**Calculated Fermi velocity, shear modulus and bulk modulus for elemental crystals**

The table below lists Fermi velocity, shear modulus and bulk modulus for 12 elemental crystals. All values were calculated with PBEsol in the unnamed plane-wave code.

| crystal | structure | mean Fermi velocity (×10⁵ m/s) | shear modulus (GPa) | bulk modulus (GPa) |
|---|---|---|---|---|
| In | fcc | 14.329 | 4.2 | 45 |
| Cr | bcc | 5.453 | 135.8 | 283 |
| K | fcc | 8.044 | 1.3 | 4 |
| Sb | bcc | 14.470 | 26.9 | 70 |
| In | hcp | 13.345 | 3.1 | 44 |
| Cs | bcc | 5.333 | 0.7 | 2 |
| Na | I4/mmm | 10.639 | 2.8 | 8 |
| Sr | bcc | 2.881 | 7.2 | 13 |
| Gd | hcp | 2.013 | 23.7 | 36 |
| La | P6_3/mmc | 2.993 | 19.4 | 27 |
| Si | I4_1/amd | 12.836 | 51.1 | 116 |
| V | bcc | 4.102 | 37.0 | 198 |

Cr comes out with the highest bulk modulus, 283 GPa. At the other end is Cs, with 2 GPa. Crystals with a higher bulk modulus mostly have a higher shear modulus as well. It is a tendency, not a strict rule. In (fcc) and Gd go against this. In (fcc) has the higher bulk modulus, 45 GPa against 36 GPa. Yet its shear modulus is lower, 4.2 GPa against 23.7 GPa.